## Comparing volume per atom, density and band gap across crystals that contain sulfur

For 13 crystals that contain sulfur, the volume per atom, density and band gap were calculated with PBE+U. The calculations were done in VASP 6.6.1. The table shows the results. Unlike the other values, the mean atomic mass is not a result of the calculations. It is taken from the formula.

| crystal | volume per atom (Å³) | density (g/cm³) | band gap (eV) | mean atomic mass (u) |
|---|---|---|---|---|
| Eu2TeS (P4/mmm) | 32.27 | 5.964 | 0.625 | 115.90 |
| LuS (rock salt) | 19.44 | 8.841 | 0.000 | 103.52 |
| Sn2TeS (P4/mmm) | 29.21 | 5.643 | 0.000 | 99.27 |
| LaS (rock salt) | 25.39 | 5.591 | 0.000 | 85.48 |
| Cu2Ag2SO (Cmm2) | 19.10 | 5.663 | 0.758 | 65.15 |
| Cu2S (Pn-3m) | 20.42 | 4.314 | 2.318 | 53.05 |
| CaCuSO (Pmmm) | 16.62 | 3.788 | 0.000 | 37.92 |
| CuS (P4_2/mmc) | 18.34 | 4.329 | 0.000 | 47.80 |
| Ti4TeS3 (P-6m2) | 16.98 | 5.077 | 0.000 | 51.91 |
| ZnHgSeS (P3m1) | 24.70 | 6.337 | 0.000 | 94.25 |
| Cu4SO (P-43m) | 16.37 | 5.111 | 1.435 | 50.37 |
| Li6ZnS4 (P6_3mc) | 16.11 | 2.205 | 3.223 | 21.39 |
| ZnS (zinc blende) | 19.70 | 4.107 | 2.445 | 48.72 |

Most crystals with a higher density also show a higher mean atomic mass. This does not have to hold for every pair. One exception can be seen when Cu4SO is compared with Cu2S. Cu4SO has the higher density, 5.111 g/cm³ against 4.314 g/cm³. But its mean atomic mass is lower, 50.37 u against 53.05 u. Cu2S has the heavier atoms of the two. Even so, it is the less dense crystal. Its volume per atom is 20.42 Å³, against 16.37 Å³ for Cu4SO. Since density is mass per volume, this difference in volume explains the result. The table spans values of the density from 2.205 g/cm³ to 8.841 g/cm³. The top value is found for LuS. The bottom value is found for Li6ZnS4. Some of these crystals exist only on paper. Calculations like ours cannot show whether all of them can be made.